Calculations with SevenNet-l3i5, carried out in SevenNet 0.13.0, provided the density and lattice parameter a of the 11 crystals of the NiAs type given in the table. The mean atomic mass is given for reference and is derived from the chemical formula alone.

| crystal | density (g/cm³) | mean atomic mass (u) | a (Å) |
|---|---|---|---|
| MnS | 4.299 | 43.5 | 3.680 |
| TiS | 4.469 | 40.0 | 3.255 |
| NiSi | 5.707 | 43.4 | 3.468 |
| GaAs | 6.036 | 72.3 | 3.782 |
| GeSn | 6.332 | 95.7 | 4.074 |
| CrN | 6.873 | 33.0 | 2.673 |
| ZrTe | 7.514 | 109.4 | 3.747 |
| MoAs | 8.678 | 85.4 | 3.336 |
| CoTe | 8.829 | 93.3 | 3.904 |
| ZnAu | 11.273 | 131.2 | 3.991 |
| IrPb | 15.272 | 199.7 | 4.206 |

Where the mean atomic mass is higher, the lattice parameter a is mostly larger too. An exception to this trend is ZrTe: its mean atomic mass is higher than that of CoTe (109.4 u vs 93.3 u), yet its lattice parameter a is smaller (3.747 Å vs 3.904 Å). The largest lattice parameter a in the table is found for IrPb, at 4.206 Å, and the smallest for CrN, at 2.673 Å.